The values below are density and bulk modulus of 9 crystals of space group P4/nmm, computed with HSE06 as implemented in the unnamed plane-wave code.

```
crystal  density (g/cm³)  bulk modulus (GPa)
TaNbAl6              5.8                 139
ZrTiCu               6.4                 117
LaSnO                6.5                  66
ZrNiGe2              7.6                 127
LaPbO                8.3                  61
V2Pd                 8.4                 197
ZrTaSi               9.2                 169
TaCrN               12.6                 333
TaPd                14.6                 223
```

- The density generally follows the bulk modulus: a higher bulk modulus mostly comes with a higher density.
- Against this tendency, TaNbAl6 combines a higher bulk modulus than LaPbO (139 GPa against 61 GPa) with a density that is lower (5.8 g/cm³ against 8.3 g/cm³).
- Of all entries, TaPd has the highest density, 14.6 g/cm³, and TaNbAl6 the lowest, 5.8 g/cm³.
- A mean density of 10.5 g/cm³ holds for the 4 crystals that contain tantalum, and a mean of 7.4 g/cm³ for all others.